## Table of density and volume per atom for crystals of space group R3m that contain phosphorus

The table lists 14 crystals of space group R3m that contain phosphorus with their density and volume per atom. Every value comes from my PBEsol calculations in VASP.

```
crystal	density (g/cm³)	volume per atom (Å³)
CdSnBiP	6.4	30.7
AlIn3Bi2P2	5.9	29.7
In4BiSbP2	5.8	30.5
In7As6P	5.5	27.8
GaIn6As6P	5.4	27.1
Ga7As6P	5.2	22.3
In7Sb2P5	5.1	27.9
Ga2Sb2As3P	5.1	26.3
Ga5SbAsP3	4.8	22.2
Ga4InSbP4	4.7	22.8
AlBSbP	4.1	19.4
Al7As6P	3.5	22.6
Al3InAsP3	3.4	22.2
B12AsP	3.1	8.9
```

CdSnBiP comes out on top in density at 6.4 g/cm³, while B12AsP sits at the bottom with 3.1 g/cm³. There is a loose tendency for crystals with a larger volume per atom to have a higher density too.

An exception I noticed is Al7As6P: its volume per atom of 22.6 Å³ is above the 22.2 Å³ of Ga5SbAsP3, but its density, 3.5 g/cm³, is lower than the 4.8 g/cm³ I get for Ga5SbAsP3. For reference, density equals the mean atomic mass (in u) divided by the volume per atom (in Å³), multiplied by 1.6605 for g/cm³. The density of Ga7As6P is 5.2 g/cm³ and that of Al3InAsP3 is 3.4 g/cm³, even though their volumes per atom are nearly equal (22.3 Å³ and 22.2 Å³). Among the 3 crystals that contain bismuth, the mean density is 6.0 g/cm³, compared with 4.5 g/cm³ for the remaining ones. One caveat: calculations of this sort cannot confirm that every crystal here can be made, and some are only known on paper.